Calculated effective hole mass, volume per atom and band gap of crystals of three elements

All of the numbers in the following table come from calculations with r2SCAN+SOC, run in the unnamed code. They give the effective hole mass, volume per atom and band gap of 13 crystals of three elements.

```json
[
  {"crystal": "Si5GeC6 (P3m1)", "hole mass (mₑ)": 0.59, "volume per atom (Å³)": 10.59, "band gap (eV)": 2.10},
  {"crystal": "LaTaO4 (Pbca)", "hole mass (mₑ)": 1.52, "volume per atom (Å³)": 13.84, "band gap (eV)": 3.22},
  {"crystal": "SrWS4 (I4_1/a)", "hole mass (mₑ)": 1.48, "volume per atom (Å³)": 26.44, "band gap (eV)": 1.45},
  {"crystal": "Zn3SeS2 (Imm2)", "hole mass (mₑ)": 0.38, "volume per atom (Å³)": 20.57, "band gap (eV)": 2.27},
  {"crystal": "WSnO5 (Pmc2_1)", "hole mass (mₑ)": 4.71, "volume per atom (Å³)": 15.76, "band gap (eV)": 1.65},
  {"crystal": "MoSnO5 (Pmc2_1)", "hole mass (mₑ)": 4.33, "volume per atom (Å³)": 15.95, "band gap (eV)": 1.66},
  {"crystal": "Sc3In2N5 (Immm)", "hole mass (mₑ)": 0.55, "volume per atom (Å³)": 11.89, "band gap (eV)": 1.41},
  {"crystal": "PbTiO3 (P4mm)", "hole mass (mₑ)": 0.54, "volume per atom (Å³)": 13.29, "band gap (eV)": 2.13},
  {"crystal": "ZrIn2F6 (C2/m)", "hole mass (mₑ)": 0.95, "volume per atom (Å³)": 19.34, "band gap (eV)": 2.92},
  {"crystal": "RbBiO2 (R-3m)", "hole mass (mₑ)": 1.75, "volume per atom (Å³)": 18.62, "band gap (eV)": 0.77},
  {"crystal": "AgTcO4 (I4_1/a)", "hole mass (mₑ)": 2.39, "volume per atom (Å³)": 13.51, "band gap (eV)": 1.67},
  {"crystal": "InBN2 (R3m)", "hole mass (mₑ)": 0.36, "volume per atom (Å³)": 10.55, "band gap (eV)": 1.16},
  {"crystal": "VCu3O4 (I-42m)", "hole mass (mₑ)": 1.86, "volume per atom (Å³)": 11.47, "band gap (eV)": 0.42}
]
```

It is worth checking whether the volume per atom and the effective hole mass are related, but in this table there is no clear connection between them. Among the crystals listed, 7 contain oxygen. Their effective hole mass averages 2.44 mₑ, compared with 0.72 mₑ for the others.